Each row of the table is one of 9 crystals with the Heusler structure, and the columns give the maximum zone-centre phonon frequency without LO shift, elastic constant C44, lattice parameter a and elastic constant C12. These values were obtained by calculation with PET-MAD-S 1.6 in UPET.

| crystal | max. phonon at Γ, no LO shift (cm⁻¹) | C44 (GPa) | a (Å) | C12 (GPa) |
|---|---|---|---|---|
| TiTaRu2 | 242 | 89.88 | 6.250 | 117.1 |
| ScAg2Au | 192 | 65.83 | 6.610 | 104.4 |
| IrWGe2 | 206 | 41.40 | 6.149 | 158.8 |
| CuHgPt2 | 155 | 50.47 | 6.321 | 188.1 |
| LaZnHg2 | 124 | 2.69 | 7.215 | 61.5 |
| Ca2AuP | 193 | 21.73 | 7.118 | 20.1 |
| Ba2AuP | 142 | 16.64 | 7.877 | 19.5 |
| CuAg2Sn | 141 | 36.47 | 6.542 | 89.8 |
| NbWMo2 | 209 | 91.81 | 6.386 | 113.5 |

The highest maximum zone-centre phonon frequency without LO shift belongs to TiTaRu2 (242 cm⁻¹), the lowest to LaZnHg2 (124 cm⁻¹). In this table, elastic constant C44 and maximum zone-centre phonon frequency without LO shift tend to move in the same direction, with a higher elastic constant C44 in most cases pairing with a higher maximum zone-centre phonon frequency without LO shift. ScAg2Au and IrWGe2 run against this tendency. ScAg2Au has the higher elastic constant C44 of the two (65.83 GPa and 41.40 GPa), while its maximum zone-centre phonon frequency without LO shift is lower (192 cm⁻¹ and 206 cm⁻¹).